Table of maximum zone-centre phonon frequency without LO shift, elastic constant C12, elastic constant C44 and elastic constant C13: crystals of space group R-3m that contain tungsten

Below are 10 crystals of space group R-3m that contain tungsten. Their maximum zone-centre phonon frequency without LO shift, elastic constant C12, elastic constant C44 and elastic constant C13 come from PET-OMAD-S calculations run in UPET 0.3.1.

<table>
<tr><th>crystal</th><th>max. phonon at Γ, no LO shift (cm⁻¹)</th><th>C12 (GPa)</th><th>C44 (GPa)</th><th>C13 (GPa)</th></tr>
<tr><td>RuWN2</td><td>487.73</td><td>363.60</td><td>106.5</td><td>237.03</td></tr>
<tr><td>Hf2W3N5</td><td>567.49</td><td>298.49</td><td>174.2</td><td>254.33</td></tr>
<tr><td>Ru3W</td><td>229.83</td><td>293.91</td><td>16.2</td><td>181.16</td></tr>
<tr><td>ZrTaW2N4</td><td>590.12</td><td>293.08</td><td>197.8</td><td>271.56</td></tr>
<tr><td>TaW3</td><td>207.50</td><td>199.25</td><td>97.9</td><td>196.97</td></tr>
<tr><td>TiW4</td><td>276.74</td><td>191.26</td><td>92.8</td><td>185.32</td></tr>
<tr><td>Nb2WMo2</td><td>237.44</td><td>165.38</td><td>87.9</td><td>178.53</td></tr>
<tr><td>TaWB2</td><td>689.32</td><td>152.29</td><td>184.6</td><td>186.56</td></tr>
<tr><td>WMoB4</td><td>911.98</td><td>132.00</td><td>217.0</td><td>177.60</td></tr>
<tr><td>TaWGe2</td><td>246.34</td><td>131.82</td><td>106.3</td><td>167.57</td></tr>
</table>

No crystal here has an elastic constant C13 above that of ZrTaW2N4, which is 271.56 GPa, and none has one below that of TaWGe2, which is 167.57 GPa. Sorting by elastic constant C13 roughly sorts by elastic constant C12 as well, in the same direction.

This does not hold for ZrTaW2N4 against RuWN2. With 271.56 GPa its elastic constant C13 is higher than the 237.03 GPa of RuWN2, but its elastic constant C12 is lower: 293.08 GPa compared with 363.60 GPa. Ru3W and Nb2WMo2 have nearly the same elastic constant C13, 181.16 GPa and 178.53 GPa, yet their elastic constants C12 clearly differ: 293.91 GPa and 165.38 GPa. The mean elastic constant C13 is 254.31 GPa for the 3 crystals that contain nitrogen and 181.96 GPa for those that do not.